Here are 15 films with (001) faces, each with its mean nearest-neighbour distance and surface energy as calculated by PBEsol. The calculations were run in the unnamed plane-wave code.

| crystal | crystal structure | film | mean nearest-neighbour distance (Å) | surface energy (J/m²) |
|---|---|---|---|---|
| Te11Se(001) | C2 | 11.8 Å | 2.948 | 0.41 |
| YSe(001) | rock salt | 17.1 Å | 2.784 | 0.53 |
| In2Te(001) | C2/m | 12.6 Å | 3.006 | 0.16 |
| SnSe(001) | rock salt | 17.8 Å | 2.797 | 0.23 |
| RuS2(001) | Pa-3 | 8.4 Å | 2.208 | 1.41 |
| Ga4Ni3(001) | C2/m | 13.7 Å | 2.376 | 1.34 |
| CoB(001) | Pnma | 3.9 Å | 1.857 | 3.50 |
| RhGe(001) | P2_13 | 12.1 Å | 2.482 | 1.37 |
| YSc2N3(001) | Immm | 9.8 Å | 2.150 | 2.98 |
| TiN(001) | rock salt | 6.3 Å | 2.041 | 1.49 |
| BaSi2(001) | P4_332 | 15.0 Å | 2.692 | 0.85 |
| WO2(001) | rutile | 9.3 Å | 1.950 | 1.81 |
| ZrSiO4(001) | I4_1/a | 13.1 Å | 1.735 | 1.09 |
| ScN(001) | rock salt | 8.9 Å | 2.171 | 1.35 |
| NiPdGe(001) | P4/nmm | 6.2 Å | 2.465 | 1.26 |

The surface energy ranges from 0.16 J/m² for In2Te(001) up to 3.50 J/m² for CoB(001). On the whole, the surface energy and the mean nearest-neighbour distance move in opposite directions: where the surface energy is higher, the mean nearest-neighbour distance is usually smaller. The tendency does not hold everywhere. Compared with ZrSiO4(001), RuS2(001) has a higher surface energy (1.41 J/m² against 1.09 J/m²) but a larger mean nearest-neighbour distance (2.208 Å against 1.735 Å). Of the crystals in the table, 3 contain selenium. Their mean surface energy is 0.39 J/m², against 1.55 J/m² for the others.